I calculated the gap between filled and empty levels and substitution energy of 7 point defects in crystals that contain sodium with PBEsol in the unnamed plane-wave code, and the table below lists the results.

\begin{tabular}{lrrrr}
\hline
crystal & crystal structure & defect & gap between filled and empty levels (eV) & substitution energy (eV) \\
\hline
KNa2AsO4 & I-42m & Sn-doped, cell of 32 atoms & 0.000 & 3.465 \\
KNaMg2F6 & P4/mmm & Cs-doped, cell of 40 atoms & 6.510 & 0.536 \\
Na2Ge3P3 & C2/m & Mg-doped, cell of 32 atoms & 0.000 & 1.053 \\
Na2Nb4O11 & C2/m & Cu-doped, cell of 34 atoms & 1.272 & 3.242 \\
K2Na3Br5 & I4/mmm & Cs-doped, cell of 50 atoms & 3.958 & 0.292 \\
NaCrS2 & R-3m & I-doped, cell of 28 atoms & 0.000 & 1.717 \\
NaMgBO3 & C2/c & Li-doped, cell of 36 atoms & 3.769 & -0.050 \\
\hline
\end{tabular}

For the 3 entries that contain potassium, the mean gap between filled and empty levels comes to 3.489 eV, compared with 1.260 eV for all others. As a rule, a larger gap between filled and empty levels goes with a lower substitution energy in this table. Compare Cs-doped KNaMg2F6 with Li-doped NaMgBO3: the first has the larger gap between filled and empty levels (6.510 eV against 3.769 eV) and still the higher substitution energy (0.536 eV against -0.050 eV).